Listed below are the substitution energy, change in volume per atom and maximum atomic spin moment of 8 gadolinium-doped crystals, as calculated in the unnamed plane-wave code with PBEsol.

| crystal | crystal structure | defect | substitution energy (eV) | change in volume (%) | max. spin moment of an atom (μB) |
|---|---|---|---|---|---|
| ZrO2 | P4_2/nmc | Gd-doped, cell of 24 atoms | 2.378 | 2.0 | 6.7 |
| TiO2 | I4_1/amd | Gd-doped, cell of 30 atoms | 2.435 | 5.0 | 6.7 |
| Ce2YO3 | P-3m1 | Gd-doped, cell of 24 atoms | 0.053 | 0.4 | 6.7 |
| Y2O3 | C2/m | Gd-doped, cell of 45 atoms | 0.251 | 0.3 | 6.8 |
| Ru | hcp | Gd-doped, cell of 36 atoms | 1.760 | 2.0 | 6.9 |
| MoP | WC type | Gd-doped, cell of 36 atoms | 0.730 | 2.4 | 6.9 |
| LaMnSi2 | Cmcm | Gd-doped, −1% biaxial strain in the (010) plane, cell of 32 atoms | -0.173 | -0.6 | 7.0 |
| LaCo2Ge2 | I4/mmm | Gd-doped, cell of 25 atoms | -0.125 | -1.4 | 7.0 |

Crystals with a larger change in volume per atom tend to have a higher substitution energy as well, although the relation is not strict. The tendency does not hold for Gd-doped MoP and Gd-doped ZrO2. The change in volume per atom is 2.4 % for Gd-doped MoP and 2.0 % for Gd-doped ZrO2, but the substitution energy of Gd-doped MoP, 0.730 eV, is lower than the 2.378 eV of Gd-doped ZrO2. Only neutral defects are treated, with energies defined relative to the pure elements as the source and sink of atoms.